Crystals that contain arsenic: volume per atom and isotopically pure lattice thermal conductivity at 300 K

Below are 8 crystals that contain arsenic with their volume per atom and isotopically pure lattice thermal conductivity at 300 K. All values are calculated: PET-OMAD-S+D3(BJ), run in UPET 0.3.1.

```
crystal             volume per atom (Å³)  lattice thermal conductivity at 300 K, single isotopes (W/(m K))
MgGeAs2 (I-42d)                    23.84                                                                 6
Al2InSb2As (I-4m2)                 27.62                                                                 8
AlInAs2 (P-4m2)                    24.65                                                                16
Al2GaSb2As (I-4m2)                 25.88                                                                21
Al2GaAs3 (I-4m2)                   22.18                                                                34
GaAs (zinc blende)                 22.00                                                                35
AlAs (zinc blende)                 22.25                                                                67
B2SbAs (P-4m2)                     15.23                                                               214
```

Of all entries, Al2InSb2As has the largest volume per atom (27.62 Å³) and B2SbAs the smallest (15.23 Å³). A larger volume per atom tends to go with a lower isotopically pure lattice thermal conductivity at 300 K, though not in every case. One exception: Al2GaSb2As has a larger volume per atom than MgGeAs2, 25.88 Å³ against 23.84 Å³, but its isotopically pure lattice thermal conductivity at 300 K is higher, 21 W/(m K) against 6 W/(m K). Mean volume per atom: 24.52 Å³ for the 5 crystals that contain aluminium, 20.36 Å³ for the rest.